**Calculated maximum gap near the Fermi level and substitution energy of point defects in crystals that contain aluminium**

Listed are 19 point defects in crystals that contain aluminium with their maximum gap near the Fermi level and substitution energy, as calculated by PBE in the unnamed plane-wave code.

```
crystal     crystal structure                      defect  max. gap near the Fermi level (eV)  substitution energy (eV)
Al2GaInO6                  Cm  Hg-doped, cell of 30 atoms                                1.62                      7.84
LuScAl2O6               P-3m1   N-doped, cell of 30 atoms                                3.29                      5.78
Cs3AlF6                 Fm-3m   O-doped, cell of 40 atoms                                4.57                      4.19
MnAlO3                    P-1   N-doped, cell of 30 atoms                                0.66                      3.71
Al3Ga2InN6                 P1  Mn-doped, cell of 36 atoms                                0.72                      3.39
YSc3Al2N6                  C2  Sn-doped, cell of 36 atoms                                0.88                      3.29
Al3GaO6                    Cm  Ge-doped, cell of 40 atoms                                2.45                      2.62
AlB2P3                 Cmc2_1  Hg-doped, cell of 72 atoms                                0.99                      2.47
AlInO3                    R3c  Si-doped, cell of 40 atoms                                2.09                      2.41
Ti2AlPt2P                 R3m  Au-doped, cell of 24 atoms                                0.69                      2.25
Al2SbAs                    Cm  Si-doped, cell of 24 atoms                                0.77                      1.61
AlGa5As6                   R3  Si-doped, cell of 24 atoms                                0.36                      1.46
Al3AsP2                  P3m1  Sb-doped, cell of 48 atoms                                1.40                      1.37
AlInP2                  P-4m2  Mg-doped, cell of 32 atoms                                1.54                      0.93
AlGa4In3P8                 Pm  Zn-doped, cell of 32 atoms                                1.04                      0.92
Al2InSb3                   Cm  Mg-doped, cell of 24 atoms                                0.46                      0.18
AlGa5N6                    Cm  Si-doped, cell of 48 atoms                                2.07                      0.04
AlGaInN3                   Cm  Si-doped, cell of 36 atoms                                1.40                     -1.62
Al2Ga3InN6              P-4m2  Sc-doped, cell of 48 atoms                                1.60                     -3.53
```

The largest maximum gap near the Fermi level in the table is found for O-doped Cs3AlF6 (4.57 eV), the smallest for Si-doped AlGa5As6 (0.36 eV). The substitution energy and the maximum gap near the Fermi level do not appear to be related in any clear way here.

The defects are neutral, and their energies are given for atoms exchanged with the pure elements.